The table lists the maximum atomic spin moment and density of states near the Fermi level of 6 crystals of space group R-3c, calculated with revTPSS in VASP. Structures: relaxed in advance with PBEsol, not with the method used for these values. No calculation is needed for the mean atomic mass, which follows from the formula.

| crystal | max. spin moment of an atom (μB) | mean atomic mass (u) | DOS within 0.2 eV of the Fermi level (states/eV per atom) |
|---|---|---|---|
| FeCO3 | 3.60 | 23.17 | 0.8 |
| Fe2O3 | 0.94 | 31.94 | 0.5 |
| Mn2S3 | 2.29 | 41.21 | 0.5 |
| FeSe3C | 1.54 | 60.95 | 0.4 |
| Mn2Se3 | 2.86 | 69.36 | 0.6 |
| Mn2Te3 | 2.90 | 98.54 | 0.6 |

FeCO3 has the highest density of states near the Fermi level in the table, 0.8 states/eV per atom, and FeSe3C the lowest, 0.4 states/eV per atom. Crystals with a larger maximum atomic spin moment mostly have a higher density of states near the Fermi level as well. FeSe3C departs from the tendency relative to Fe2O3: a larger maximum atomic spin moment (1.54 μB against 0.94 μB) with a lower density of states near the Fermi level (0.4 states/eV per atom against 0.5 states/eV per atom).